For 9 crystals that contain hydrogen, the table gives the density and volume per atom as calculated with PBE+D3(BJ) in VASP. The mean atomic mass follows from the formula and is not a calculated result.

| crystal | structure | density (g/cm³) | mean atomic mass (u) | volume per atom (Å³) |
|---|---|---|---|---|
| H23C2NO10 | P1 | 0.95 | 6.1 | 10.75 |
| H6C2O | P1 | 0.79 | 5.1 | 10.78 |
| HCl4 | Im-3m | 2.53 | 28.6 | 18.73 |
| HSe | P3_121 | 4.70 | 40.0 | 14.13 |
| HBr | Cmc2_1 | 3.00 | 40.5 | 22.43 |
| Li3TeH | Pm-3m | 3.68 | 29.9 | 13.48 |
| K2LiAlH6 | Fm-3m | 1.73 | 11.8 | 11.32 |
| Ta2H | C222 | 15.83 | 121.0 | 12.69 |
| H7C2SN | Cc | 1.24 | 7.0 | 9.37 |

- HBr has the largest volume per atom in the table (22.43 Å³), and H7C2SN has the smallest volume per atom (9.37 Å³).
- As a tendency, a larger volume per atom is found together with a higher mean atomic mass.
- One exception is Ta2H, whose mean atomic mass (121.0 u) is higher than that of HCl4 (28.6 u) while its volume per atom (12.69 Å³) is smaller than that of HCl4 (18.73 Å³).
- A pair with similar mean atomic mass but clearly different volume per atom is HSe (40.0 u, 14.13 Å³) and HBr (40.5 u, 22.43 Å³).